### Crystals that contain sodium: longitudinal speed of sound, Young's modulus, linear thermal expansion coefficient at 300 K and volume per atom

Here we compare 7 crystals that contain sodium. For each, the table gives the longitudinal speed of sound, Young's modulus, linear thermal expansion coefficient at 300 K and volume per atom. These were calculated with PET-OMAD-S, using UPET.

```json
[
  {"crystal": "Rb2NaRhF6", "structure": "Fm-3m", "longitudinal speed of sound (km/s)": 4.0, "Young's modulus (GPa)": 58, "linear thermal expansion at 300 K (×10⁻⁶/K)": 30.1, "volume per atom (Å³)": 15.278},
  {"crystal": "Na2MgZnAs2", "structure": "P-4m2", "longitudinal speed of sound (km/s)": 4.2, "Young's modulus (GPa)": 54, "linear thermal expansion at 300 K (×10⁻⁶/K)": 25.6, "volume per atom (Å³)": 21.194},
  {"crystal": "K7NaSe4", "structure": "P-43m", "longitudinal speed of sound (km/s)": 3.4, "Young's modulus (GPa)": 20, "linear thermal expansion at 300 K (×10⁻⁶/K)": 33.8, "volume per atom (Å³)": 35.417},
  {"crystal": "KNa3F4", "structure": "Pm-3m", "longitudinal speed of sound (km/s)": 5.4, "Young's modulus (GPa)": 64, "linear thermal expansion at 300 K (×10⁻⁶/K)": 39.1, "volume per atom (Å³)": 14.534},
  {"crystal": "NaLi2Y3S6", "structure": "C2/m", "longitudinal speed of sound (km/s)": 5.0, "Young's modulus (GPa)": 72, "linear thermal expansion at 300 K (×10⁻⁶/K)": 29.2, "volume per atom (Å³)": 20.503},
  {"crystal": "NaYSe2", "structure": "R-3m", "longitudinal speed of sound (km/s)": 4.0, "Young's modulus (GPa)": 61, "linear thermal expansion at 300 K (×10⁻⁶/K)": 25.4, "volume per atom (Å³)": 24.964},
  {"crystal": "KNa7Se4", "structure": "P-43m", "longitudinal speed of sound (km/s)": 3.8, "Young's modulus (GPa)": 29, "linear thermal expansion at 300 K (×10⁻⁶/K)": 30.5, "volume per atom (Å³)": 27.416}
]
```

Of all crystals in the table, KNa3F4 has the highest longitudinal speed of sound, at 5.4 km/s. The lowest longitudinal speed of sound belongs to K7NaSe4, at 3.4 km/s. Look at the volume per atom and the longitudinal speed of sound side by side. Where the volume per atom is larger, the longitudinal speed of sound is mostly lower. An exception appears with Na2MgZnAs2 and Rb2NaRhF6. Of the two, Na2MgZnAs2 has the larger volume per atom: 21.194 Å³ versus 15.278 Å³. Its longitudinal speed of sound, however, is higher: 4.2 km/s versus 4.0 km/s. Consider the 3 crystals that contain selenium. Their longitudinal speed of sound averages 3.7 km/s. For all other crystals, the average is 4.7 km/s.